## Crystals that contain manganese and their maximum atomic spin moments

We calculated the maximum atomic spin moments of 8 crystals that contain manganese at the BLYP level with Quantum ESPRESSO. The values are listed in the table below. The atomic positions and cell parameters used were those obtained from a previous PBEsol relaxation. We note that the mean atomic mass follows from the composition and was not computed.

| crystal | structure | max. spin moment of an atom (μB) | mean atomic mass (u) |
|---|---|---|---|
| MnAlSi | P4/nmm | 1.5 | 36.7 |
| Mn2Al2SiGe | P4mm | 1.6 | 44.1 |
| LaMnSi | P4/nmm | 1.8 | 74.0 |
| MnAlGe | P4/nmm | 1.8 | 51.5 |
| Mn2FeP6C6 | P-31m | 1.8 | 28.2 |
| MnWSeS | P3m1 | 3.1 | 87.5 |
| Mn2SeS | R-3m | 3.9 | 55.2 |
| Mn2FeC6N6 | P-31m | 4.1 | 21.5 |

Across the table, the maximum atomic spin moment is largest for Mn2FeC6N6 (4.1 μB) and smallest for MnAlSi (1.5 μB). The maximum atomic spin moment and the mean atomic mass do not appear to be correlated in any obvious way for these crystals. Averaged over the 3 crystals that contain silicon, the maximum atomic spin moment is 1.6 μB. For the other crystals the average is 2.9 μB.